### Calculated basal-plane Drude plasma energy and mean nearest-neighbour distance for crystals that contain zirconium

Each row gives one of 8 crystals that contain zirconium, with the basal-plane Drude plasma energy and mean nearest-neighbour distance calculated with r2SCAN in the unnamed plane-wave code.

\begin{tabular}{lrrr}
\hline
crystal & structure & basal-plane Drude plasma energy (eV) & mean nearest-neighbour distance (Å) \\
\hline
ZrWSi2 & P-6m2 & 4.75 & 2.459 \\
Zr2HfCN2 & I4/mmm & 7.27 & 2.289 \\
ZrNbSi2 & R-3m & 4.01 & 2.610 \\
ZrWSi & P3m1 & 4.17 & 2.539 \\
ZrTi2N3 & I4/mmm & 7.58 & 2.097 \\
ZrHfAlN3 & I4mm & 6.46 & 2.105 \\
Zr2Ti2SiGe & P4mm & 3.79 & 2.632 \\
ZrAs & R3m & 1.85 & 2.704 \\
\hline
\end{tabular}

A larger mean nearest-neighbour distance mostly goes with a lower basal-plane Drude plasma energy. One exception is Zr2HfCN2. It has a larger mean nearest-neighbour distance than ZrHfAlN3, 2.289 Å against 2.105 Å, but a higher basal-plane Drude plasma energy, 7.27 eV against 6.46 eV. A mean basal-plane Drude plasma energy of 7.10 eV holds for the 3 crystals that contain nitrogen, and one of 3.71 eV for the others.